The density of states near the Fermi level and Fermi velocity of 11 crystals that contain tantalum are shown below. They were computed with SIESTA 5.4.2 at the WC level. The crystal structures had been relaxed with r2SCAN before these calculations. The mean atomic mass comes from the formula alone, not from the calculations.

| crystal | structure | DOS within 0.2 eV of the Fermi level (states/eV per atom) | mean atomic mass (u) | mean Fermi velocity (×10⁵ m/s) |
|---|---|---|---|---|
| TaNbC2 | R-3m | 0.343 | 74 | 7.3 |
| TaAlSiC | R3m | 0.261 | 62 | 6.4 |
| Ta2AlC | R3m | 0.332 | 100 | 5.7 |
| TaNbSiC | R3m | 0.662 | 78 | 5.0 |
| TaNbSi2 | R-3m | 0.646 | 83 | 4.9 |
| TaNbAs2 | R-3m | 0.877 | 106 | 4.8 |
| HfTaSiC | R3m | 0.658 | 100 | 3.9 |
| TaSiC2 | R3m | 0.378 | 58 | 3.8 |
| ZrTaSiC | R3m | 0.688 | 78 | 3.8 |
| TaVSiC | R3m | 0.901 | 68 | 3.5 |
| TiTaRu2 | P4/mmm | 0.913 | 108 | 2.9 |

The Fermi velocity of TaNbC2 is 7.3 ×10⁵ m/s. This is the highest value in the table. The Fermi velocity of TiTaRu2 is the lowest, at 2.9 ×10⁵ m/s. The density of states near the Fermi level and the Fermi velocity tend to move in opposite directions. A higher density of states near the Fermi level usually goes with a lower Fermi velocity. The tendency does not hold for TaNbSiC and TaSiC2. The density of states near the Fermi level of TaNbSiC is higher: 0.662 states/eV per atom against 0.378 states/eV per atom. But its Fermi velocity is higher: 5.0 ×10⁵ m/s against 3.8 ×10⁵ m/s. The 4 crystals that contain niobium have a mean Fermi velocity of 5.5 ×10⁵ m/s. The others have a mean of 4.3 ×10⁵ m/s.